**Results for films with (110) faces: mean nearest-neighbour distance, surface energy and density of states near the Fermi level**

For this sheet I ran PBEsol calculations in GPAW on 9 films with (110) faces. The table gives the resulting mean nearest-neighbour distance, surface energy and density of states near the Fermi level.

```
crystal,crystal structure,film,mean nearest-neighbour distance (Å),surface energy (J/m²),DOS within 0.2 eV of the Fermi level (states/eV per atom)
MoC(110),zinc blende,4.9 Å,1.952,2.0,0.386
ZrTiN2(110),P4/mmm,4.4 Å,2.102,1.6,0.547
Ta(110),bcc,4.6 Å,2.695,2.6,1.482
Al(110),fcc,5.6 Å,2.780,1.1,0.439
MgTi(110),CsCl type,7.1 Å,2.791,1.5,1.713
Fe(110),bcc,13.8 Å,2.420,2.9,1.047
SrZn2N2(110),P2/m,7.6 Å,2.041,0.3,0.159
TiCo(110),CsCl type,12.5 Å,2.487,2.0,0.894
Nb2GaRh(110),Pmmm,4.6 Å,2.653,1.9,1.147
```

In most cases, the crystal with the higher density of states near the Fermi level also has the larger mean nearest-neighbour distance. I note an exception in Fe(110) and Al(110): Fe(110) has the higher density of states near the Fermi level (1.047 states/eV per atom, against 0.439 states/eV per atom for Al(110)), while its mean nearest-neighbour distance of 2.420 Å is smaller than the 2.780 Å of Al(110). In this table MgTi(110) has the highest density of states near the Fermi level, 1.713 states/eV per atom, and SrZn2N2(110) the lowest, 0.159 states/eV per atom.